Calculated maximum atomic spin moment and mean nearest-neighbour distance of films that contain potassium

Calculations with PBEsol, performed in the unnamed plane-wave code, provide the maximum atomic spin moment and mean nearest-neighbour distance of 7 films that contain potassium, which are shown in the table.

```
crystal         crystal structure                     film  max. spin moment of an atom (μB)  mean nearest-neighbour distance (Å)
RbKRhF6(10-10)                  –  10 Å, Rb at the surface                             0.526                                 2.11
K2RhF6(10-10)                   –   10 Å, K at the surface                             0.524                                 2.10
K4IrO4(100)                  I4/m                   11.7 Å                             1.104                                 2.23
KNaRhF6(10-10)                  –  10 Å, Na at the surface                             0.514                                 2.05
CsKRhF6(10-10)                  –  10 Å, Cs at the surface                             0.526                                 2.12
KFe2As2(101)               I4/mmm                    7.1 Å                             2.061                                 2.49
KMnCoAs2(100)               I-4m2                    7.6 Å                             2.992                                 2.50
```

The mean nearest-neighbour distance and the maximum atomic spin moment tend to rise together: most crystals with a larger mean nearest-neighbour distance also have a larger maximum atomic spin moment. The largest maximum atomic spin moment in the table belongs to KMnCoAs2(100) (2.992 μB), while KNaRhF6(10-10) has the smallest (0.514 μB). Averaged over the 4 crystals that contain fluorine, the maximum atomic spin moment is 0.522 μB. For the remaining crystals the mean is 2.052 μB.